A comparison of basal-plane lattice thermal conductivity at 300 K, band gap, minimum optical phonon frequency and maximum zone-centre phonon frequency without LO shift across crystals of space group R3m

Calculations with r2SCAN in the unnamed plane-wave code provide the basal-plane lattice thermal conductivity at 300 K, band gap, minimum optical phonon frequency and maximum zone-centre phonon frequency without LO shift of 6 crystals of space group R3m, which are set out in the table below.

```json
[
  {"crystal": "Al3GaInN5", "basal-plane lattice thermal conductivity at 300 K (W/(m K))": 108.64, "band gap (eV)": 1.5, "min. optical phonon at Γ (cm⁻¹)": 75, "max. phonon at Γ, no LO shift (cm⁻¹)": 852.0},
  {"crystal": "Si3Ge4Sn", "basal-plane lattice thermal conductivity at 300 K (W/(m K))": 43.66, "band gap (eV)": 0.2, "min. optical phonon at Γ (cm⁻¹)": 50, "max. phonon at Γ, no LO shift (cm⁻¹)": 404.1},
  {"crystal": "AlGa3As2P2", "basal-plane lattice thermal conductivity at 300 K (W/(m K))": 42.40, "band gap (eV)": 1.6, "min. optical phonon at Γ (cm⁻¹)": 58, "max. phonon at Γ, no LO shift (cm⁻¹)": 440.9},
  {"crystal": "Al5SbAsP3", "basal-plane lattice thermal conductivity at 300 K (W/(m K))": 42.27, "band gap (eV)": 0.4, "min. optical phonon at Γ (cm⁻¹)": 52, "max. phonon at Γ, no LO shift (cm⁻¹)": 454.3},
  {"crystal": "In7Sb3As4", "basal-plane lattice thermal conductivity at 300 K (W/(m K))": 10.89, "band gap (eV)": 0.0, "min. optical phonon at Γ (cm⁻¹)": 22, "max. phonon at Γ, no LO shift (cm⁻¹)": 215.4},
  {"crystal": "In5Sb3P2", "basal-plane lattice thermal conductivity at 300 K (W/(m K))": 10.76, "band gap (eV)": 0.0, "min. optical phonon at Γ (cm⁻¹)": 28, "max. phonon at Γ, no LO shift (cm⁻¹)": 306.1}
]
```

For the 3 crystals that contain aluminium, the band gap averages 1.2 eV, whereas for the remaining crystals it averages 0.1 eV. Looking across the table, the band gap is mostly larger where the minimum optical phonon frequency is higher, even if this does not hold for every pair of crystals. Al3GaInN5 runs against this tendency: its minimum optical phonon frequency of 75 cm⁻¹ is higher than that of AlGa3As2P2 (58 cm⁻¹), yet its band gap, 1.5 eV, is smaller than the 1.6 eV found for AlGa3As2P2.